This table collects calculated density, formation energy and mean nearest-neighbour distance for 7 crystals of space group P-6m2 that contain tin. The calculations were carried out in VASP 6.6.1 with PBEsol.

| crystal | density (g/cm³) | formation energy (eV/atom) | mean nearest-neighbour distance (Å) |
|---|---|---|---|
| MgIn2SnO6 | 6.141 | -1.755 | 2.032 |
| In2CuSnO6 | 6.736 | -1.323 | 2.013 |
| AlInSn4N2 | 6.943 | 0.236 | 2.584 |
| InNiSn2 | 7.758 | -0.092 | 2.660 |
| Zn3Pt3Sn2 | 12.799 | -0.277 | 2.684 |
| InAg3Au3Sn | 13.178 | -0.089 | 2.900 |
| Ni3Au3Sn2 | 13.302 | -0.030 | 2.685 |

Looking at the mean nearest-neighbour distance, the two ends of the range are InAg3Au3Sn at 2.900 Å and In2CuSnO6 at 2.013 Å. In most cases a larger mean nearest-neighbour distance goes with a higher density.

MgIn2SnO6 and In2CuSnO6 are a case where the tendency fails, since MgIn2SnO6 has the larger mean nearest-neighbour distance (2.032 Å compared with 2.013 Å) but a density that is lower (6.141 g/cm³ compared with 6.736 g/cm³). Although the mean nearest-neighbour distance of InNiSn2 (2.660 Å) is very close to that of Zn3Pt3Sn2 (2.684 Å), the density is quite different: 7.758 g/cm³ against 12.799 g/cm³.